**Computed mean nearest-neighbour distance and surface energy, films with (10-10) faces**

Calculations with MACE-MPA-0 in MACE 0.3.16 gave the mean nearest-neighbour distance and surface energy of the 14 films with (10-10) faces in this table.

\begin{tabular}{lrrrr}
\hline
crystal & crystal structure & film & mean nearest-neighbour distance (Å) & surface energy (J/m²) \\
\hline
RhPb(10-10) & P6/mmm & 6.5 Å & 2.751 & 0.9 \\
GaAg2(10-10) & P-62m & 6.8 Å & 2.781 & 0.7 \\
TaNb5N6(10-10) & P-62m & 8.9 Å & 2.150 & 2.4 \\
Hf(10-10) & hcp & 5.5 Å & 2.972 & 1.8 \\
ZrTa2C3(10-10) & P-3m1 & 5.5 Å & 2.055 & 3.4 \\
WN(10-10) & NiAs type & 7.3 Å & 2.128 & 1.6 \\
TiO(10-10) & P-62m & 16.0 Å & 2.003 & 1.1 \\
NaNbS2(10-10) & P6\_3/mmc & 14.8 Å & 2.568 & 0.9 \\
FeNi(10-10) & R-3m & 3.6 Å & 2.424 & 2.1 \\
VN(10-10) & NiAs type & 4.8 Å & 2.005 & 1.1 \\
Mo3P2C(10-10) & R32 & 6.2 Å & 2.202 & 2.0 \\
MgS(10-10) & wurtzite & 13.9 Å & 2.418 & 0.5 \\
CuO(10-10) & wurtzite & 10.6 Å & 1.907 & 0.5 \\
YMgAg(10-10) & P-62m & 13.1 Å & 2.928 & 1.0 \\
\hline
\end{tabular}

Hf(10-10) has the largest mean nearest-neighbour distance in the table, 2.972 Å. CuO(10-10) has the smallest mean nearest-neighbour distance, 1.907 Å. No clear link between mean nearest-neighbour distance and surface energy appears in these data.